Using VASP with r2SCAN, we calculated the change in volume per atom and density of states near the Fermi level for 11 point defects in crystals that contain silver. The table shows what came out.

```
crystal     crystal structure                      defect  change in volume (%)  DOS within 0.4 eV of the Fermi level (states/eV per atom)
Cu2AgPt                  Pmm2                    6.25% Mn                   0.7                                                      0.349
CuAgSn                 I4/mmm                      25% Au                   3.7                                                      0.316
AgAuPd4Sn4                 Pm                    12.5% Sb                   0.5                                                      0.302
Al3CuAg                  P3m1  In-doped, cell of 30 atoms                   2.9                                                      0.288
Al2CuAg                   R3m                      25% Au                   2.4                                                      0.287
Al3Cu4Ag3                P3m1                      25% Pt                   2.1                                                      0.282
Ag3Hg              Cu3Au type  Ga-doped, cell of 32 atoms                  -0.8                                                      0.264
Ag                   P6_3/mmc                    2.78% Pt                  -0.7                                                      0.254
AgBF5                    P4/n                       10% O                  -1.6                                                      0.251
SrAg4Sb2                 R-3m  Bi-doped, cell of 28 atoms                   0.6                                                      0.131
Ag5Pb2O6                P-31m                      25% As                  -3.4                                                      0.061
```

As a rule of thumb for this table, the density of states near the Fermi level is higher in crystals whose change in volume per atom is larger. The tendency does not hold everywhere. Compare In-doped Al3CuAg and Cu2AgPt with 6.25% Mn: the change in volume per atom is 2.9 % for In-doped Al3CuAg and 0.7 % for Cu2AgPt with 6.25% Mn, while the density of states near the Fermi level is 0.288 states/eV per atom for In-doped Al3CuAg and 0.349 states/eV per atom for Cu2AgPt with 6.25% Mn, so the density of states near the Fermi level of In-doped Al3CuAg is lower. If we split the table, the 5 crystals that contain copper come to a mean density of states near the Fermi level of 0.304 states/eV per atom, compared with 0.210 states/eV per atom for the others.